This memo collects calculated longitudinal speed of sound and Poisson's ratio for 9 crystals of space group C2. The calculations were run with PET-OMat-S in UPET 0.3.1.

| crystal | longitudinal speed of sound (km/s) | Poisson's ratio |
|---|---|---|
| Zn2Ge2SbP3 | 5.08 | 0.2351 |
| Zn2Ge2AsP3 | 5.49 | 0.2270 |
| Zr2HfTiSi4Ge4 | 5.84 | 0.2177 |
| CsRb3Ga4S8 | 2.68 | 0.2976 |
| In3Au7 | 2.61 | 0.4341 |
| Zn3Cd4HgTe8 | 3.19 | 0.3086 |
| InCuSeS | 3.99 | 0.3367 |
| TiTaSi2Ge2 | 5.99 | 0.2209 |
| Al3InCu2Au2Te8 | 3.47 | 0.3254 |

- The longitudinal speed of sound and the Poisson's ratio mostly move in opposite directions. A crystal with a higher longitudinal speed of sound usually has a lower Poisson's ratio.
- Compare InCuSeS and CsRb3Ga4S8: the longitudinal speed of sound is higher for InCuSeS (3.99 km/s as opposed to 2.68 km/s), yet the Poisson's ratio of InCuSeS is higher, at 0.3367 against 0.2976.
- Taking the 4 crystals that contain germanium as one group, their mean Poisson's ratio is 0.2252. The remaining crystals have a mean of 0.3405.
- The highest Poisson's ratio in the table belongs to In3Au7 (0.4341), and the lowest belongs to Zr2HfTiSi4Ge4 (0.2177).